Below are density of states near the Fermi level, maximum shift of a host atom and outward shift of the neighbours for 12 point defects in crystals that contain molybdenum. All numbers come from PBEsol calculations run in Quantum ESPRESSO.

| crystal | crystal structure | defect | DOS within 0.4 eV of the Fermi level (states/eV per atom) | max. shift of a host atom (Å) | mean outward shift of neighbours (Å) |
|---|---|---|---|---|---|
| WMoN2 | P3m1 | W vacancy (site 1 of 2), cell of 31 atoms | 0.36 | 0.181 | 0.03 |
| ReMo3 | P4/mmm | Mo vacancy (next to 4 Mo and 4 Re), cell of 31 atoms | 0.77 | 0.044 | -0.01 |
| BaMoO3 | cubic perovskite | Ba-on-Mo antisite, cell of 35 atoms | 0.31 | 0.314 | 0.31 |
| GaMo2C | P6_3/mmc | Mo vacancy, cell of 31 atoms | 0.54 | 0.102 | -0.10 |
| Mo3Si | Pm-3n | Mo vacancy, cell of 31 atoms | 0.51 | 0.142 | -0.04 |
| RuMo | WC type | Ru-on-Mo antisite, +1.6% biaxial strain in the (0001) plane, cell of 36 atoms | 0.98 | 0.025 | -0.02 |
| MoP | WC type | P-on-Mo antisite, +2.4% biaxial strain in the (0001) plane, cell of 36 atoms | 0.45 | 0.070 | 0.03 |
| NbMo | Cmmm | Nb-on-Mo antisite, −1.5% biaxial strain in the (100) plane, cell of 32 atoms | 0.68 | 0.026 | 0.02 |
| VMo3N4 | P-3m1 | N vacancy (next to 6 Mo), cell of 31 atoms | 0.44 | 0.057 | 0.00 |
| TiMo3N4 | P-6m2 | Ti vacancy, cell of 31 atoms | 0.41 | 0.166 | 0.08 |
| TiMoN | P3m1 | Ti vacancy, cell of 26 atoms | 0.52 | 0.051 | 0.00 |
| TaMo | R-3m | Mo-on-Ta antisite (next to 2 Mo and 6 Ta), cell of 32 atoms | 0.69 | 0.031 | -0.03 |

The outward shift of the neighbours ranges from -0.10 Å for the Mo vacancy in GaMo2C to 0.31 Å for the Ba-on-Mo antisite in BaMoO3. Crystals with a larger outward shift of the neighbours mostly have a lower density of states near the Fermi level, though not in every case. Compare the Mo vacancy in ReMo3 with the Mo vacancy in GaMo2C. The outward shift of the neighbours of the Mo vacancy in ReMo3 is -0.01 Å, that of the Mo vacancy in GaMo2C -0.10 Å, and yet the density of states near the Fermi level of the Mo vacancy in ReMo3 (0.77 states/eV per atom) is higher than that of the Mo vacancy in GaMo2C (0.54 states/eV per atom).